# Films that contain tin: surface energy, ionisation energy, mean nearest-neighbour distance and electron affinity

This table gives calculated surface energy, ionisation energy, mean nearest-neighbour distance and electron affinity for 16 films that contain tin. The calculations used PBEsol and were run in Quantum ESPRESSO.

```
crystal         crystal structure    film  surface energy (J/m²)  ionisation energy (eV)  mean nearest-neighbour distance (Å)  electron affinity (eV)
MgSnCS(11-20)                 R3m   5.7 Å                   -0.2                     3.6                                 2.08                    3.43
SnTe(001)               rock salt   6.3 Å                    0.2                     3.9                                 2.89                    3.41
CaSnO3(0001)                  R-3  10.2 Å                    0.9                     4.4                                 2.10                    1.37
Sn3Se2S(10-10)              P-3m1  10.8 Å                    0.4                     4.5                                 2.76                    4.33
Sn2TeS(010)                    Cm   8.5 Å                    0.3                     4.5                                 2.72                    3.89
MgSnN2(11-20)                 R3m   6.8 Å                    1.4                     5.1                                 2.01                    4.71
Sn3N4(0001)                P6_3/m   8.6 Å                    1.7                     5.8                                 2.01                    5.74
SnS2(001)                   Fd-3m   5.2 Å                    0.4                     5.9                                 2.48                    4.64
HfSnS4(010)                    Pc  18.9 Å                    0.5                     6.0                                 2.51                    5.50
HfSnO4(010)                P2_1/m   5.2 Å                    1.7                     6.0                                 2.02                    4.16
TiSnO4(100)                Pmn2_1   7.7 Å                    1.8                     6.2                                 1.91                    4.69
Rb2SnBr6(111)               Fm-3m  18.4 Å                    0.1                     6.3                                 2.85                    5.02
CdSnO3(11-20)                 R-3   5.5 Å                    1.1                     6.7                                 2.05                    5.35
ZnSnO3(0001)                  R-3   9.4 Å                    0.5                     7.0                                 1.98                    4.87
SnSiO4(010)                  Cmmm   6.4 Å                    1.1                     7.6                                 1.85                    5.88
SnO2(100)                  rutile   4.8 Å                    1.3                     8.0                                 2.02                    6.26
```

Of all entries, TiSnO4(100) has the highest surface energy (1.8 J/m²) and MgSnCS(11-20) the lowest surface energy (-0.2 J/m²). Where the mean nearest-neighbour distance is larger, the surface energy is usually lower. Sn3Se2S(10-10) and MgSnCS(11-20) run the other way. The mean nearest-neighbour distance of Sn3Se2S(10-10), at 2.76 Å, is larger than the 2.08 Å of MgSnCS(11-20), yet the surface energy of Sn3Se2S(10-10) is higher, at 0.4 J/m² against -0.2 J/m². Compare Sn3N4(0001) and ZnSnO3(0001). Their mean nearest-neighbour distance is nearly equal, 2.01 Å and 1.98 Å, while their surface energy clearly differs, 1.7 J/m² and 0.5 J/m². The 5 crystals that contain sulfur have a mean surface energy of 0.3 J/m², the rest one of 1.1 J/m².